Summary of elastic constant C33, elastic constant C11 and formation energy for crystals that contain molybdenum

This memo covers 16 crystals that contain molybdenum. Their elastic constant C33, elastic constant C11 and formation energy were calculated with UPET using PET-OMAD-S, and the results are tabulated below.

```
crystal,structure,C33 (GPa),C11 (GPa),formation energy (eV/atom)
ZrHf3Mo8,R3m,247.76,245,-0.151
Pd8Mo,I4/mmm,270.11,318,-0.120
TiTa4Mo5,P4/mmm,289.26,292,-0.142
NbMo3,R-3m,312.80,338,-0.056
TaMo,P4/nmm,319.57,345,-0.116
NbMo2,I4/mmm,362.70,376,-0.100
TiMoC,P3m1,370.75,394,-0.555
ZrTa2MoC2,P3m1,371.89,382,-0.533
VMoN2,R-3m,387.29,441,-0.725
TaW2Mo,P4/mmm,395.98,379,-0.056
TaMoN,I-4m2,418.13,533,-0.756
Pt5Mo,P-62m,426.05,400,-0.217
ZrMoCN,P4/mmm,454.27,505,-0.856
VMoC2,R-3m,472.21,500,-0.236
HfMoC2,P-3m1,547.87,436,-0.168
TaMo4CN4,P-6m2,651.76,527,-0.655
```

Averaged over the 4 crystals that contain nitrogen, the formation energy is -0.748 eV/atom. For the others the mean is -0.204 eV/atom. Crystals whose formation energy is higher mostly show a lower elastic constant C11. This does not hold for every pair. TaW2Mo has the higher formation energy (-0.056 eV/atom against -0.151 eV/atom for ZrHf3Mo8), yet its elastic constant C11 is higher: 379 GPa against 245 GPa.